## Calculated net spin moment per atom and degree of spin polarisation near the Fermi level for crystals that contain oxygen

I ran 15 crystals that contain oxygen through CP2K at the PBEsol level. The table gives their net spin moment per atom and degree of spin polarisation near the Fermi level. I didn't calculate the mean atomic mass. It's taken from the formula of each crystal.

| crystal | mean atomic mass (u) | net moment per atom (μB) | degree of spin polarisation (%) |
|---|---|---|---|
| Ba2TaRuO6 (P4/mmm) | 65 | 0.08 | 24 |
| BaCaAlRuO6 (F-43m) | 40 | 0.28 | 23 |
| BaMn2SnO6 (P4/mmm) | 46 | 0.60 | 95 |
| AlRuBi2O6 (R-3) | 64 | 0.10 | 88 |
| VO2 (fluorite) | 28 | 0.33 | 100 |
| SrCaRu2O6 (Imm2) | 43 | 0.36 | 26 |
| SrReTeO6 (P312) | 55 | 0.11 | 97 |
| CaFeO2 (P4/mmm) | 32 | 0.75 | 60 |
| RuPbO3 (cubic perovskite) | 71 | 0.29 | 3 |
| ScRuBi2O6 (R3) | 66 | 0.10 | 92 |
| BaCr2SnO6 (P4/mmm) | 46 | 0.40 | 100 |
| KVSeO (Pmm2) | 46 | 0.50 | 98 |
| LaTiO3 (P3m1) | 47 | 0.20 | 96 |
| HfVO4 (R-3m) | 49 | 0.17 | 100 |
| VPbO4 (Cmmm) | 54 | 0.12 | 33 |

Ba2TaRuO6 has the smallest net spin moment per atom here, 0.08 μB. At the other end is CaFeO2, with 0.75 μB. Crystals with a higher mean atomic mass mostly have a smaller net spin moment per atom. It's a tendency, not a rule. BaMn2SnO6 and VO2 go against this. BaMn2SnO6 has the higher mean atomic mass of the two (46 u against 28 u), but its net spin moment per atom is larger: 0.60 μB against 0.33 μB. Of these crystals, 3 contain calcium. Their mean net spin moment per atom is 0.46 μB, against 0.25 μB for the rest. Keep in mind that some of these crystals exist only on paper. The calculations do not tell us whether all of them can be made.